### Crystals of the CdI2 type that contain selenium: elastic constant C13 and Poisson's ratio

The table below lists elastic constant C13 and Poisson's ratio for 6 crystals of the CdI2 type that contain selenium. These are calculated values, obtained with rev-vdW-DF2 using VASP. The mean atomic mass in the table is not a calculated result. It follows directly from the formula.

\begin{tabular}{lrrr}
\hline
crystal & C13 (GPa) & mean atomic mass (u) & Poisson's ratio \\
\hline
PtSe2 & 36.98 & 118 & 0.2433 \\
TaSe2 & 15.47 & 113 & 0.2104 \\
HfSe2 & 8.57 & 112 & 0.2081 \\
SnSe2 & 16.98 & 92 & 0.2634 \\
GeSe2 & 20.95 & 77 & 0.2971 \\
TiSe2 & 15.84 & 69 & 0.2204 \\
\hline
\end{tabular}

The elastic constant C13 and the Poisson's ratio broadly move together here. A higher elastic constant C13 usually means a higher Poisson's ratio, though not in every case. An example that does not fit is PtSe2 against SnSe2: 36.98 GPa against 16.98 GPa in elastic constant C13, but 0.2433 against 0.2634 in Poisson's ratio, so the Poisson's ratio of PtSe2 is lower. The highest elastic constant C13 in the table belongs to PtSe2 (36.98 GPa), and the lowest to HfSe2 (8.57 GPa).